Work function and maximum atomic spin moment for a set of films that contain nickel

Calculated with r2SCAN+rVV10 in the unnamed plane-wave code, the work function and maximum atomic spin moment of 9 films that contain nickel are collected in the table below. The crystal structures had been relaxed with PBE before these calculations.

| crystal | crystal structure | film | work function (eV) | max. spin moment of an atom (μB) |
|---|---|---|---|---|
| Fe4Ni(110) | I4/m | 13.5 Å | 3.97 | 3.193 |
| Fe2CoNi(010) | Cm | 7.5 Å | 4.23 | 3.147 |
| HfFe2Ni2As2(001) | – | 8 Å, Fe at the surface | 4.25 | 2.955 |
| FeCoNi(11-20) | P3m1 | 6.3 Å | 4.26 | 3.180 |
| Fe3CoNiPd(010) | Amm2 | 3.7 Å | 4.53 | 3.202 |
| MnCo2Ni(110) | Pmm2 | 4.1 Å | 4.71 | 3.806 |
| Ga2Fe3Ni3(111) | – | 8 Å, Ni at the surface | 4.81 | 2.808 |
| Fe3Co2Ni(11-20) | P-3m1 | 8.0 Å | 4.92 | 3.210 |
| FeNi(101) | P4/mmm | 12.3 Å | 5.01 | 3.119 |

Maximum atomic spin moment ranges from 2.808 μB for Ga2Fe3Ni3(111) up to 3.806 μB for MnCo2Ni(110). Across these crystals, work function shows no clear dependence on maximum atomic spin moment.